Aluminium-doped crystals: distance to the site's neighbours, substitution energy and change in volume per atom

We calculated the distance to the site's neighbours, substitution energy and change in volume per atom of 17 aluminium-doped crystals with LDA, using CP2K. The results are listed below.

| crystal | crystal structure | defect | mean distance to neighbours (Å) | substitution energy (eV) | change in volume (%) |
|---|---|---|---|---|---|
| Ge2As2Te5 | P-3m1 | Al-doped, cell of 36 atoms | 2.840 | -0.465 | -1.40 |
| GeSb2Te2Se2 | R3m | Al-doped, cell of 28 atoms | 2.795 | -0.429 | -0.65 |
| As2Te3 | C2/m | Al-doped, cell of 30 atoms | 2.682 | -0.724 | 0.49 |
| Ga3InSb2As2 | P3m1 | Al-doped, +1.6% biaxial strain in the (0001) plane, cell of 32 atoms | 2.611 | -0.278 | -0.03 |
| ZrNiSn | I-4m2 | Al-doped, −1% biaxial strain in the (001) plane, cell of 24 atoms | 2.555 | 0.998 | -0.46 |
| MgCdS2 | R-3m | Al-doped, cell of 28 atoms | 2.488 | -0.591 | -1.10 |
| Si | R-3 | Al-doped, cell of 32 atoms | 2.445 | 0.639 | 0.34 |
| Ge7Sn | P3m1 | Al-doped, cell of 32 atoms | 2.421 | -0.212 | -1.68 |
| SiGe5 | C2/m | Al-doped, cell of 24 atoms | 2.418 | 0.437 | 0.59 |
| ZnCu2GeSe4 | I-4 | Al-doped, cell of 32 atoms | 2.409 | -0.014 | 1.05 |
| Si7Sn | Amm2 | Al-doped, cell of 32 atoms | 2.387 | 0.270 | -1.04 |
| MgGeP2 | I-42d | Al-doped, cell of 32 atoms | 2.333 | 0.025 | 0.29 |
| Cd2HgS3 | Imm2 | Al-doped, −0.75% biaxial strain in the (001) plane, cell of 30 atoms | 2.274 | -0.802 | -0.60 |
| CdH2O2 | P-3m1 | Al-doped, +1% biaxial strain in the (0001) plane, cell of 30 atoms | 1.957 | -3.140 | 0.54 |
| TiO2 | P4_2/mnm | Al-doped, +1.2% biaxial strain in the (001) plane, cell of 24 atoms | 1.932 | 2.699 | -0.50 |
| GaN | Cmc2_1 | Al-doped, +1.2% biaxial strain in the (11-20) plane, cell of 32 atoms | 1.892 | -1.888 | -0.30 |
| Zr2SiGeO8 | P-4m2 | Al-doped, cell of 24 atoms | 1.721 | 3.765 | -5.14 |

In this table the distance to the site's neighbours and the substitution energy show no clear relation.

The defects are neutral. Their energies refer to atoms exchanged with the pure elements.